The following values of volume per atom and Debye temperature were obtained by calculation for 12 crystals that contain barium. All calculations used LDA as implemented in SIESTA 5.4.2.

```
crystal,structure,volume per atom (Å³),elastic Debye temperature (K)
BaTiO3,cubic perovskite,12.279,647
Ba2LiBrO6,Fm-3m,12.510,456
Ba2GaSbO6,P4/mmm,12.987,545
BaSrScTaO6,F-43m,13.088,563
Ba2ZrTaO6,Fm-3m,13.755,504
BaSnO3,cubic perovskite,13.904,530
Ba2BiAsO6,Fm-3m,14.223,422
BaSr3F8,Pm-3m,16.050,363
Ba3SrF8,Pm-3m,17.654,313
BaSrH4,P4/mmm,17.766,316
BaSr3Cl8,Pm-3m,27.413,232
Ba3SrCl8,Pm-3m,29.329,216
```

- In general, the Debye temperature is lower where the volume per atom is larger.
- Compared with Ba2LiBrO6, BaSrScTaO6 has a larger volume per atom, 13.088 Å³ against 12.510 Å³. Its Debye temperature, however, is higher: 563 K against 456 K.
- A nearly equal volume per atom (12.279 Å³ for BaTiO3, 12.510 Å³ for Ba2LiBrO6) does not bring an equal Debye temperature here: the values are 647 K and 456 K.
- Of all entries, Ba3SrCl8 has the largest volume per atom (29.329 Å³) and BaTiO3 the smallest (12.279 Å³).

Volumes from LDA tend to fall slightly below measured values, which makes the densities slightly high.